## Crystals that contain bromine: refractive index and maximum zone-centre phonon frequency without LO shift

This table contains 10 crystals that contain bromine with their refractive index and maximum zone-centre phonon frequency without LO shift, calculated with PBE+D3(BJ) in VASP 6.6.1.

```
crystal    structure  long-wavelength refractive index  max. phonon at Γ, no LO shift (cm⁻¹)
BeBrF           Ima2                             1.541                                924.86
BeBrCl          Pbam                             1.690                                653.74
BeBrCl          Ima2                             1.694                                648.93
MgB2Br8        P-3m1                             1.898                                632.19
LuScBr2O2       P4mm                             2.136                                581.72
Sb2IBrO2        P4mm                             2.875                                449.84
AuBr        P4_2/ncm                             2.514                                240.03
TiPbBr6           R3                             2.416                                232.89
Ca2I3Br         P3m1                             1.931                                230.94
CdBr2           R-3m                             2.035                                159.97
```

In most cases, the higher the maximum zone-centre phonon frequency without LO shift, the lower the refractive index. One exception: maximum zone-centre phonon frequency without LO shift is 449.84 cm⁻¹ for Sb2IBrO2 and 159.97 cm⁻¹ for CdBr2, while refractive index is 2.875 for Sb2IBrO2 and 2.035 for CdBr2, so the refractive index of Sb2IBrO2 is higher despite its higher maximum zone-centre phonon frequency without LO shift. Another case: LuScBr2O2 has a higher maximum zone-centre phonon frequency without LO shift than Ca2I3Br (581.72 cm⁻¹ vs. 230.94 cm⁻¹), while the refractive index of LuScBr2O2 (2.136) is higher than that of Ca2I3Br (1.931). Refractive index: maximum 2.875 for Sb2IBrO2, minimum 1.541 for BeBrF.